# Summary of computed density of states near the Fermi level and distance to the site's neighbours for bromine-doped crystals

We calculated the density of states near the Fermi level and distance to the site's neighbours of 14 bromine-doped crystals with PBEsol as implemented in the unnamed code, and the values are collected in the table.

| crystal | crystal structure | defect | DOS within 0.4 eV of the Fermi level (states/eV per atom) | mean distance to neighbours (Å) |
|---|---|---|---|---|
| Cr5P4I4 | P3m1 | Br-doped, cell of 26 atoms | 0.34 | 2.5884 |
| AlCd2AgTe4 | Pmm2 | Br-doped, cell of 32 atoms | 0.09 | 3.0802 |
| HfC | rock salt | Br-doped, cell of 32 atoms | 0.21 | 2.5240 |
| LaTe3 | – | Br-doped, sheet, cell of 32 atoms | 0.66 | 3.1309 |
| VO2 | P4_2/mnm | Br-doped, cell of 24 atoms | 0.53 | 2.4118 |
| Cu3AsS4 | Pmn2_1 | Br-doped, cell of 32 atoms | 0.36 | 2.5846 |
| Cu2GeS3 | Imm2 | Br-doped, cell of 30 atoms | 0.17 | 2.6466 |
| In2FeS4 | spinel | Br-doped, cell of 28 atoms | 0.41 | 2.4496 |
| CuAsS | Pnma | Br-doped, cell of 24 atoms | 0.19 | 2.6002 |
| Ti3Se4 | P6_3/m | Br-doped, cell of 28 atoms | 0.58 | 2.6421 |
| Ir3Te4Se4 | P-1 | Br-doped, cell of 33 atoms | 0.37 | 2.7583 |
| Ge | diamond | Br-doped, cell of 54 atoms | 0.13 | 2.7645 |
| TaWMoS6 | – | Br-doped, sheet, cell of 45 atoms | 0.29 | 2.6197 |
| Cu3AsSe4 | I-42m | Br-doped, cell of 32 atoms | 0.42 | 2.6073 |

With 3.1309 Å, Br-doped LaTe3 showed the largest distance to the site's neighbours of all entries. At the other end, the distance to the site's neighbours of Br-doped VO2 was 2.4118 Å. The data gave no indication that the distance to the site's neighbours and the density of states near the Fermi level were related.